Calculations with PBE in Quantum ESPRESSO 7.5 gave Fermi velocities for 12 crystals of space group C2/m. The results are listed below. Before these calculations, the structures had been relaxed with PBEsol. The mean atomic mass is not a calculated result. It follows from the formula.

| crystal | mean atomic mass (u) | mean Fermi velocity (×10⁵ m/s) |
|---|---|---|
| Bi | 209.0 | 11.636 |
| Al3Sn | 49.9 | 11.199 |
| In2Cu | 97.7 | 10.761 |
| Hg3Sn | 180.1 | 10.731 |
| In2Ag | 112.5 | 10.560 |
| In3Sn | 115.8 | 10.402 |
| Al3Pt | 69.0 | 8.051 |
| NbWMo2 | 117.2 | 7.439 |
| Al3Ni | 34.9 | 6.693 |
| TaNbMo2 | 116.4 | 6.631 |
| WN | 98.9 | 6.180 |
| NiPtRu2 | 114.0 | 3.085 |

Sorting by mean atomic mass gives no clear order in the Fermi velocity. The Fermi velocity is highest for Bi (11.636 ×10⁵ m/s) and lowest for NiPtRu2 (3.085 ×10⁵ m/s). In3Sn and TaNbMo2 have nearly the same mean atomic mass, 115.8 u and 116.4 u. Their Fermi velocity differs clearly: 10.402 ×10⁵ m/s against 6.631 ×10⁵ m/s.